Values of density and volume per atom were computed with MACE-MPA-0 in MACE 0.3.16 for 20 crystals that contain yttrium. They are listed below. The mean atomic mass given in the table is obtained from the formula, not from the calculations. It should be kept in mind that these calculations do not establish whether each crystal can be made, and some are known only on paper.

| crystal | structure | density (g/cm³) | volume per atom (Å³) | mean atomic mass (u) |
|---|---|---|---|---|
| LaY3Cl12 | P-6 | 3.4 | 25.698 | 51.9 |
| YSc3Si6N8O6 | Cm | 3.6 | 11.551 | 25.0 |
| YScSi2O7 | C2 | 3.6 | 12.534 | 27.5 |
| Y2SiSnO7 | Cm | 4.5 | 14.770 | 39.7 |
| Y5Si3C | P6_3/mcm | 4.5 | 21.966 | 60.1 |
| YSc3In2P3N3 | C2/m | 4.6 | 17.634 | 49.0 |
| YScO3 | P3m1 | 4.8 | 12.668 | 36.4 |
| YScAlN3 | C2/m | 4.8 | 11.629 | 33.8 |
| YScN2 | C2/m | 5.1 | 13.219 | 40.5 |
| Y6ScAlN8 | P2/m | 5.5 | 13.615 | 44.8 |
| La2YScO6 | Amm2 | 5.5 | 15.349 | 50.8 |
| YMn6Si4Ge2 | P6/mmm | 6.3 | 13.773 | 52.0 |
| Y2ScIn2N5 | Immm | 6.5 | 13.443 | 52.2 |
| YPbPTe | P4/mmm | 6.5 | 28.926 | 113.7 |
| YGaInN3 | C2/m | 6.9 | 12.732 | 52.6 |
| YBiSe2 | P4/mmm | 7.0 | 26.944 | 114.0 |
| YMn6Si2Ge2Sn2 | P6/mmm | 7.1 | 15.391 | 66.0 |
| Y4Pt4GeSn3 | P-43m | 8.8 | 24.471 | 130.4 |
| YTaW2Mo2 | Imm2 | 12.4 | 18.468 | 138.2 |
| YIr3B2 | P6/mmm | 14.1 | 13.513 | 114.5 |

Crystals with a larger volume per atom mostly also have a higher mean atomic mass. One exception is LaY3Cl12. Its volume per atom is larger than that of YIr3B2 (25.698 Å³ against 13.513 Å³), but its mean atomic mass, 51.9 u, is lower than that of YIr3B2, 114.5 u. The mean volume per atom is 13.516 Å³ for the 9 crystals that contain scandium and 19.696 Å³ for all other crystals in the table.